For 13 crystals that contain oxygen, we calculated the band gaps. The calculations used PBE0@PBE and were carried out in GPAW. A separate method, r2SCAN, was used to relax the structures first. The mean atomic mass comes from the formula alone, not from the calculations. Computing a crystal's properties does not show that it can be made. Several of these crystals exist only on paper.

```
crystal     structure  band gap (eV)  mean atomic mass (u)
MgO          wurtzite           5.87                    20
SrHf2SnO6      P4/mmm           4.86                    66
MgHf4ZnO10       Amm2           6.94                    60
KNbO3             R3m           4.83                    36
TaNbAg2O6         R-3           4.25                    59
Y2O3             Pccn           5.51                    45
MgHf2O5          Cmcm           7.30                    58
Mg2ZnO3         P-6m2           4.47                    27
Zn3CdO4          Amm2           2.67                    47
Hf2SiSnO8        Cmm2           5.59                    53
LaTaO4           P2/c           6.61                    64
Nb2O5            Pmmn           4.87                    38
Ba2ZnWO6        Fm-3m           5.51                    62
```

There is no clear link between the mean atomic mass and the band gap in these crystals. The 4 crystals that contain hafnium have a mean band gap of 6.17 eV. The others average 4.95 eV.